Maximum zone-centre phonon frequency without LO shift, formation energy and Poisson's ratio of crystals of space group R3m that contain sulfur

Calculations with MACE-MPA-0+D3(BJ), carried out in MACE, yielded the maximum zone-centre phonon frequency without LO shift, formation energy and Poisson's ratio of the 17 crystals of space group R3m that contain sulfur shown in the table.

```
crystal,"max. phonon at Γ, no LO shift (cm⁻¹)",formation energy (eV/atom),Poisson's ratio
CuSiPS,469,-0.376,0.3699
InCdSbS,269,-0.316,0.3663
MgZn3CdS5,381,-0.937,0.3551
CuSiBiS,432,-0.049,0.3538
Zn3Cd2Se2S3,324,-0.699,0.3511
CuSiAsS,468,-0.308,0.3348
CdPbSeS,206,-0.589,0.3289
CuSiSbS,448,-0.170,0.3244
Sb2Te2S,221,-0.187,0.3212
Ga4CdSb4S,305,-0.212,0.3172
InBi3S6,324,-0.527,0.2957
Mg2Pb3SeS4,317,-0.928,0.2934
In4TeSe2S,251,-0.446,0.2802
Sb4Te3S3,256,-0.248,0.2782
GaIn3Se2S2,286,-0.550,0.2631
GaInS2,322,-0.647,0.2338
BiAsTe2S,235,-0.176,0.2059
```

With −0.049 eV/atom, the formation energy of CuSiBiS is the highest in the table. That of MgZn3CdS5, −0.937 eV/atom, is the lowest. Within this set, the formation energy gives no clear indication of the maximum zone-centre phonon frequency without LO shift. Averaged over the 5 crystals that contain selenium, the formation energy is −0.642 eV/atom, compared with −0.346 eV/atom for the rest of the table. In the series CuSiPS −0.376 eV/atom, CuSiAsS −0.308 eV/atom, CuSiSbS −0.170 eV/atom, CuSiBiS −0.049 eV/atom, one element is replaced by the next one down its group, and the formation energy rises at each step.